## Table of layer spacing, mean nearest-neighbour distance and minimum direct gap for sheets that contain cadmium

For 7 sheets that contain cadmium, the table gives the layer spacing, mean nearest-neighbour distance and minimum direct gap as we calculate them with LDA, using SIESTA 5.4.2.

```
crystal	form	layer spacing (Å)	mean nearest-neighbour distance (Å)	minimum direct gap (eV)
CdF2	turned 180°, F over Cd	3.4870	2.232	3.17
CdSn3O4	2 layers	4.4832	2.181	0.96
CdSn5O6	2 layers	4.6204	2.182	0.63
Zn3CdCl8	2 layers	5.6705	2.461	4.37
CdCl2	turned 180°, Cl over Cl	6.2628	2.602	3.97
CdI2	parallel, I over Cd	6.7373	2.954	2.35
CdPbTe2	2 layers	8.1734	2.845	0.87
```

The layer spacing is largest for CdPbTe2, at 8.1734 Å, and smallest for CdF2, at 3.4870 Å. Crystals with a larger mean nearest-neighbour distance mostly have a larger layer spacing as well. The tendency does not hold for CdF2 and CdSn3O4. Although CdF2 has the larger mean nearest-neighbour distance of the two, 2.232 Å against 2.181 Å, its layer spacing of 3.4870 Å is smaller than the 4.4832 Å of CdSn3O4.